## Table of surface energy relative to the bulk and H2, ionisation energy, electron affinity and minimum direct gap for films that contain silicon

The values below are calculated, not measured. They give the surface energy relative to the bulk and H2, ionisation energy, electron affinity and minimum direct gap of 9 films that contain silicon, from PBE runs in VASP 6.6.1.

```
crystal         crystal structure              film  surface energy against bulk and H2 (J/m²)  ionisation energy (eV)  electron affinity (eV)  minimum direct gap (eV)
SiSn(0001)                  P-6m2   7.0 Å, H-capped                                      0.401                    4.56                     4.1                     0.42
Si3Sn(10-10)                P-3m1  10.5 Å, H-capped                                      0.080                    4.26                     3.9                     0.37
Si2Sn(100)                  I-4m2   4.1 Å, H-capped                                      0.200                    4.86                     3.5                     1.33
Si4Ge(100)                   C2/m   5.6 Å, H-capped                                      0.246                    5.14                     3.3                     1.85
SiGe3Sn2(010)                  Cm   4.3 Å, H-capped                                      0.307                    4.97                     3.3                     1.97
SiGeSn2(11-20)               P3m1   4.3 Å, H-capped                                      0.186                    5.33                     3.2                     2.50
Si3Ge(010)                 P2_1/m   5.8 Å, H-capped                                      0.177                    5.17                     3.1                     2.42
SiGe(11-20)                  P3m1   4.0 Å, H-capped                                      0.196                    5.04                     3.0                     2.07
SiC(10-10)                 P6_3mc  10.7 Å, H-capped                                     -0.066                    4.99                     2.4                     2.57
```

Crystals with a larger minimum direct gap mostly have a smaller electron affinity. There are exceptions. Among the departures from this tendency is SiGeSn2(11-20). Its minimum direct gap of 2.50 eV exceeds the 2.07 eV of SiGe(11-20), whereas its electron affinity (3.2 eV) is larger than the 3.0 eV found for SiGe(11-20). The mean minimum direct gap is 2.16 eV for the 5 crystals that contain germanium, and 1.17 eV for the rest.